**Results for crystals of space group P-4m2: elastic constant C33, elastic constant C13, lattice thermal conductivity at 300 K and Young's modulus**

The table lists the elastic constant C33, elastic constant C13, lattice thermal conductivity at 300 K and Young's modulus of 8 crystals of space group P-4m2, calculated with PET-MAD-S 1.6 in UPET.

\begin{tabular}{lrrrr}
\hline
crystal & C33 (GPa) & C13 (GPa) & lattice thermal conductivity at 300 K (W/(m K)) & Young's modulus (GPa) \\
\hline
InBN2 & 446 & 165 & 31 & 262.0 \\
ScAlN2 & 228 & 140 & 90 & 180.5 \\
TiSnC2 & 189 & 120 & 69 & 158.0 \\
AlBAs2 & 180 & 53 & 95 & 155.0 \\
GaAlP2 & 123 & 58 & 49 & 120.3 \\
YGaN2 & 157 & 123 & 30 & 116.5 \\
CdZnS2 & 89 & 59 & 13 & 61.5 \\
MgCdSe2 & 59 & 41 & 9 & 45.8 \\
\hline
\end{tabular}

The highest elastic constant C33 in the table belongs to InBN2, at 446 GPa, and the lowest to MgCdSe2, at 59 GPa. In most pairs, the crystal with the higher elastic constant C33 also has the higher Young's modulus. The tendency fails for YGaN2 and GaAlP2. Although YGaN2 has the higher elastic constant C33, 157 GPa against 123 GPa, its Young's modulus of 116.5 GPa is lower than the 120.3 GPa of GaAlP2. Averaged over the 3 crystals that contain nitrogen, the elastic constant C33 is 277 GPa, against 128 GPa for the rest.